Computed band gaps of crystals that contain sulfur

The table lists the band gaps of 12 crystals that contain sulfur, calculated with HSE06@PBE in GPAW. The geometries used here come from a relaxation with PBEsol. No calculation is needed for the mean atomic mass, which follows from the formula.

| crystal | band gap (eV) | mean atomic mass (u) |
|---|---|---|
| Cd4Te2SeS (Amm2) | 1.21 | 101.98 |
| Tl3AsSeS2 (Cm) | 1.25 | 118.74 |
| Cd6Te2SeS3 (Pmm2) | 1.30 | 92.07 |
| GaCdSbS4 (I-4) | 1.32 | 61.73 |
| Sn2SeS3 (Imm2) | 1.33 | 68.76 |
| Cd3SeS2 (I-4m2) | 1.77 | 80.05 |
| Ga2Ag2SeS3 (C2) | 1.93 | 66.29 |
| LiAgP2S6 (C2) | 2.33 | 36.91 |
| Zn6Cd2SeS7 (P3m1) | 2.37 | 57.53 |
| ZnBe3SO3 (Pm) | 2.57 | 21.56 |
| Mg3Se2S (P3m1) | 3.61 | 43.82 |
| RbSO2F (P2_1/m) | 5.73 | 33.70 |

The band gap is largest for RbSO2F (5.73 eV) and smallest for Cd4Te2SeS (1.21 eV). The band gap tends to be smaller where the mean atomic mass is higher.

This does not hold for Cd3SeS2 and GaCdSbS4. The mean atomic mass of Cd3SeS2, 80.05 u, exceeds the 61.73 u of GaCdSbS4, but the band gap of Cd3SeS2 is larger: 1.77 eV against 1.32 eV. Of the crystals, 8 contain selenium. Their mean band gap is 1.85 eV, against 2.99 eV for the others.